### Calculated mean nearest-neighbour distance and minimum direct gap of single layers

Calculations with LAK in VASP gave the mean nearest-neighbour distance and minimum direct gap of 12 single layers. The table shows the results.

| crystal | mean nearest-neighbour distance (Å) | minimum direct gap (eV) |
|---|---|---|
| MoSeS | 2.4726 | 1.59 |
| SnSe2 | 2.7412 | 1.68 |
| Sc2Ge2S5 | 2.6334 | 1.57 |
| BiBr3 | 2.9112 | 3.59 |
| ScSbTe2Se | 2.9349 | 1.17 |
| WS2 | 2.4250 | 1.92 |
| AlTe | 2.6311 | 2.18 |
| BiSbTe2Se | 3.0727 | 1.34 |
| InSbTe2S | 2.8959 | 0.90 |
| InSbTe2Se | 2.9793 | 1.09 |
| AlS | 2.3108 | 3.64 |
| AlSe | 2.4598 | 3.14 |

The mean nearest-neighbour distance is largest for BiSbTe2Se, at 3.0727 Å. It is smallest for AlS, at 2.3108 Å. The minimum direct gap and the mean nearest-neighbour distance tend to move in opposite directions. A larger minimum direct gap usually goes with a smaller mean nearest-neighbour distance. An exception is BiBr3. Its minimum direct gap of 3.59 eV is larger than the 1.59 eV of MoSeS. Its mean nearest-neighbour distance of 2.9112 Å is larger than the 2.4726 Å of MoSeS. BiSbTe2Se and InSbTe2S also break the trend. BiSbTe2Se has the larger minimum direct gap, 1.34 eV compared with 0.90 eV. But its mean nearest-neighbour distance, 3.0727 Å, is larger than the 2.8959 Å of InSbTe2S.